Calculated change in volume per atom, distance to the site's neighbours and density of states near the Fermi level for 15 aluminium-doped crystals. Method: PBEsol. Code: unnamed code.

```
crystal   crystal structure                                                             defect  change in volume (%)  mean distance to neighbours (Å)  DOS within 0.4 eV of the Fermi level (states/eV per atom)
LaHg                 P4/mmm  Al-doped, +3% biaxial strain in the (001) plane, cell of 32 atoms                -0.277                            3.535                                                       1.12
Nb3In                 Pm-3n                                         Al-doped, cell of 32 atoms                -0.729                            2.864                                                       1.29
Ti                      hcp                                         Al-doped, cell of 36 atoms                -0.284                            2.846                                                       1.24
Zr2Fe                I4/mcm                                         Al-doped, cell of 24 atoms                 1.887                            2.797                                                       1.12
Mo3Sn                 Pm-3n                                         Al-doped, cell of 32 atoms                -0.978                            2.767                                                       0.56
W                       bcc                                         Al-doped, cell of 32 atoms                -0.254                            2.754                                                       0.43
ScAgGe                P-62m                                         Al-doped, cell of 54 atoms                 0.080                            2.704                                                       0.28
Rh2Sn                  Pnma                                         Al-doped, cell of 24 atoms                -1.619                            2.661                                                       0.73
SnP               rock salt                                         Al-doped, cell of 32 atoms                -1.459                            2.622                                                       0.32
Zn6Ni5Au               Pmmm                                         Al-doped, cell of 24 atoms                 1.954                            2.599                                                       0.38
Fe2Ni                  Immm                                         Al-doped, cell of 27 atoms                 0.311                            2.529                                                       1.05
Ge11Pb                 P3m1                                         Al-doped, cell of 48 atoms                -1.524                            2.446                                                       0.10
GaFeCo2             Heusler                                         Al-doped, cell of 32 atoms                -0.059                            2.436                                                       0.48
MnGaCo2             Heusler                                         Al-doped, cell of 32 atoms                -0.047                            2.433                                                       0.70
Si5Ge4C                 R3m                                         Al-doped, cell of 30 atoms                 0.507                            2.409                                                       0.13
```

- Al-doped Nb3In has the highest density of states near the Fermi level in the table, 1.29 states/eV per atom. Al-doped Ge11Pb has the lowest, 0.10 states/eV per atom.
- Where the distance to the site's neighbours is larger, the density of states near the Fermi level is mostly higher as well.
- Not all pairs follow. For Al-doped ScAgGe, distance to the site's neighbours is 2.704 Å and density of states near the Fermi level is 0.28 states/eV per atom. For Al-doped MnGaCo2, distance to the site's neighbours is 2.433 Å and density of states near the Fermi level is 0.70 states/eV per atom. So the larger distance to the site's neighbours comes with the lower density of states near the Fermi level here.
- Al-doped W and Al-doped Fe2Ni are another exception. Al-doped W has the larger distance to the site's neighbours (2.754 Å against 2.529 Å), but its density of states near the Fermi level is lower (0.43 states/eV per atom against 1.05 states/eV per atom).
- Split the table. The 3 crystals that contain germanium have a mean density of states near the Fermi level of 0.17 states/eV per atom. The remaining ones have 0.79 states/eV per atom.
- Distance to the site's neighbours is almost equal for Al-doped MnGaCo2 and Al-doped Si5Ge4C, at 2.433 Å and 2.409 Å. But density of states near the Fermi level is 0.70 states/eV per atom for Al-doped MnGaCo2 and 0.13 states/eV per atom for Al-doped Si5Ge4C.